# Table of crystals of space group Pc with mean nearest-neighbour distance, shear modulus, bulk modulus and transverse speed of sound

For 9 crystals of space group Pc I calculated the mean nearest-neighbour distance, shear modulus, bulk modulus and transverse speed of sound with SevenNet-0, using SevenNet 0.13.0, and collected the results in the table below.

```
crystal	mean nearest-neighbour distance (Å)	shear modulus (GPa)	bulk modulus (GPa)	transverse speed of sound (km/s)
Li2MgSnSe2S2	2.4713	12.6	30.64	1.988
HfWO4	2.0826	40.1	153.28	2.001
SnSiO4	1.7413	16.2	20.13	2.266
HfCd2SiN4	1.9650	49.1	130.94	2.613
Li2Ga2SO3	1.9633	30.1	58.11	2.865
HfVO4	1.9385	63.3	189.49	2.930
HfNbO4	2.0861	73.3	181.45	2.969
ScTaO4	2.0039	77.1	138.66	3.279
TaNbN2	2.2295	146.8	324.40	3.595
```

The highest transverse speed of sound in the table belongs to TaNbN2 (3.595 km/s). The lowest belongs to Li2MgSnSe2S2 (1.988 km/s). There is a general tendency for the transverse speed of sound to be higher when the shear modulus is higher, but it is a tendency, not a strict rule. Compare HfWO4 with SnSiO4. Although HfWO4 has the higher shear modulus, 40.1 GPa against 16.2 GPa, its transverse speed of sound of 2.001 km/s is lower than that of SnSiO4, 2.266 km/s.